This memo reports lattice thermal conductivity at 300 K, linear thermal expansion coefficient at 300 K and Poisson's ratio for 18 crystals that contain aluminium. All values come from PBEsol calculations in VASP 6.6.1.

| crystal | structure | lattice thermal conductivity at 300 K (W/(m K)) | linear thermal expansion at 300 K (×10⁻⁶/K) | Poisson's ratio |
|---|---|---|---|---|
| YAlN2 | P3m1 | 22.62 | 5 | 0.3677 |
| AlIn2As3 | I-4m2 | 14.63 | 5 | 0.2880 |
| InAlSb2 | P3m1 | 11.61 | 4 | 0.2845 |
| Al2Se3 | R-3c | 6.02 | 10 | 0.2801 |
| Al2GaInN4 | P-42m | 83.86 | 3 | 0.2793 |
| Al2SbAs | P3m1 | 28.57 | 4 | 0.2768 |
| Al3AsP2 | Imm2 | 40.97 | 3 | 0.2736 |
| Al3As2P | P3m1 | 47.80 | 3 | 0.2715 |
| Al2CdSe4 | I-4 | 4.44 | 8 | 0.2679 |
| Al2GaSb3 | P3m1 | 31.78 | 5 | 0.2658 |
| GaAl3As4 | R3m | 36.71 | 5 | 0.2629 |
| GaAlSb2 | R3m | 32.80 | 6 | 0.2623 |
| GaAlN2 | I-42d | 90.30 | 3 | 0.2577 |
| AlGa3Sb4 | P-43m | 30.99 | 6 | 0.2574 |
| GaAl3N4 | I-42m | 96.51 | 3 | 0.2557 |
| AlGa2AsP2 | I-4m2 | 27.71 | 5 | 0.2539 |
| AlBO3 | R-3c | 41.92 | 5 | 0.2293 |
| AlBAsN | R3m | 134.18 | 4 | 0.2245 |

The linear thermal expansion coefficient at 300 K and the lattice thermal conductivity at 300 K mostly move in opposite directions across the table. One exception is GaAlSb2 compared with InAlSb2. Its linear thermal expansion coefficient at 300 K is larger (6 ×10⁻⁶/K against 4 ×10⁻⁶/K), while its lattice thermal conductivity at 300 K is higher (32.80 W/(m K) against 11.61 W/(m K)).